So what's in the table: 8 crystals of space group Immm, with Young's modulus and transverse speed of sound for each, worked out using MACE-MPA-0 in MACE.

```
crystal     Young's modulus (GPa)  transverse speed of sound (km/s)
Sc3SN2                        253                             5.077
WB4                           465                             4.705
Hf2AlSi2                      217                             3.134
Co5NiPt2                      289                             3.009
Th2FeN3                       215                             2.757
NaLi5MnCl8                     42                             2.727
Th2ZnN3                       188                             2.632
Hf2TiO6                       168                             2.611
```

WB4 has the highest Young's modulus here, 465 GPa. At the other end is NaLi5MnCl8, with 42 GPa. There's a general trend here: the higher the transverse speed of sound, the higher the Young's modulus, more or less.

One exception is Sc3SN2 against WB4: Sc3SN2 has the higher transverse speed of sound (5.077 km/s versus 4.705 km/s), but its Young's modulus is lower, 253 GPa versus 465 GPa. Th2FeN3 and NaLi5MnCl8 have nearly the same transverse speed of sound, 2.757 km/s and 2.727 km/s, but their Young's modulus differs clearly: 215 GPa against 42 GPa.